Onset of strong absorption and extinction coefficient at 589 nm of crystals that contain selenium

Below are 6 crystals that contain selenium. For each, the table gives onset of strong absorption and extinction coefficient at 589 nm as calculated with r2SCAN (shifted to the B3LYP gap) in VASP.

```
crystal              onset of absorption above 10 per μm (eV)  extinction coefficient at 589 nm
CuBSeS (P-4)                                             4.15                             0.000
In4Cu4Se7S (Imm2)                                        2.23                             0.406
CuBSeS (I2_12_12_1)                                      4.10                             0.000
CuBSe2 (I-42d)                                           3.88                             0.000
In4Cu4Se5S3 (Imm2)                                       2.35                             0.341
In4Cu4SeS7 (Imm2)                                        2.67                             0.314
```

There is a tendency here. Crystals with a higher onset of strong absorption usually have a lower extinction coefficient at 589 nm. The highest onset of strong absorption is that of CuBSeS (P-4), at 4.15 eV. The lowest onset of strong absorption is that of In4Cu4Se7S, at 2.23 eV.